We calculated static permittivity, refractive index and Debye temperature for 8 crystals that contain nitrogen with PBEsol, using the unnamed code, and put the results in the table below.

| crystal | structure | static relative permittivity | long-wavelength refractive index | elastic Debye temperature (K) |
|---|---|---|---|---|
| Si3GeN4O2 | P1 | 6.60 | 1.89 | 716.1 |
| Al2GaB5N8 | Pm | 9.43 | 2.23 | 1114.7 |
| ScAl3Ga2N6 | Cm | 10.12 | 2.36 | 664.3 |
| ScGa2N3 | Imm2 | 11.74 | 2.53 | 508.1 |
| WN2 | P-6m2 | 13.68 | 3.69 | 686.7 |
| Y2ScBN4 | Cm | 15.28 | 2.46 | 321.3 |
| Zn2CdC3N6 | C2/m | 16.09 | 2.21 | 392.0 |
| ZrZnN2 | P3m1 | 35.66 | 2.98 | 533.4 |

Static permittivity and Debye temperature mostly pull in opposite directions in this table. ZrZnN2 and Y2ScBN4 don't follow the trend. The static permittivity of ZrZnN2 is 35.66, that of Y2ScBN4 15.28, yet ZrZnN2 has the higher Debye temperature: 533.4 K against 321.3 K. The 3 crystals that contain gallium have a mean Debye temperature of 762.4 K, the rest 529.9 K.

These calculations don't show which of the crystals can be made. A few of them are known only on paper.